**A table of crystals of space group Pm that contain oxygen with their band gap and formation energy**

The values in the table were not taken from experiment but calculated with PBE in GPAW: they gave the band gap and formation energy of 12 crystals of space group Pm that contain oxygen. The mean atomic mass needed no calculation of the kind described above, since it followed from the formula alone.

| crystal | band gap (eV) | mean atomic mass (u) | formation energy (eV/atom) |
|---|---|---|---|
| ZnCdCu2O4 | 0.000 | 46 | −0.728 |
| CuSnO2 | 0.000 | 54 | −0.827 |
| MgCdCu2O4 | 0.000 | 41 | −1.025 |
| Zn3CuO4 | 0.000 | 40 | −1.116 |
| MgCdCo2O4 | 0.000 | 40 | −1.168 |
| MgZn2CdSn2O8 | 0.963 | 45 | −1.595 |
| TaNb3As4O20 | 2.451 | 39 | −1.929 |
| TaV2SbO10 | 1.323 | 40 | −2.080 |
| Ta2NbAsO10 | 0.157 | 49 | −2.230 |
| SrZrTiPbO6 | 2.728 | 53 | −2.785 |
| Hf2TiVO8 | 0.266 | 49 | −2.964 |
| Ba3SrZr4O12 | 3.304 | 53 | −3.283 |

The formation energy was highest for ZnCdCu2O4 and lowest for Ba3SrZr4O12, with values of −0.728 eV/atom and −3.283 eV/atom. When the crystals were compared by formation energy and by band gap, a higher formation energy was mostly matched by a smaller band gap.

This did not hold for TaNb3As4O20 and Hf2TiVO8. Although the formation energy was higher for TaNb3As4O20 (−1.929 eV/atom) than for Hf2TiVO8 (−2.964 eV/atom), the band gap of TaNb3As4O20 (2.451 eV) was larger than that of Hf2TiVO8 (0.266 eV). We split the table into the 4 crystals that contain copper and the others. The mean formation energy was −0.924 eV/atom for the first group and −2.254 eV/atom for the second.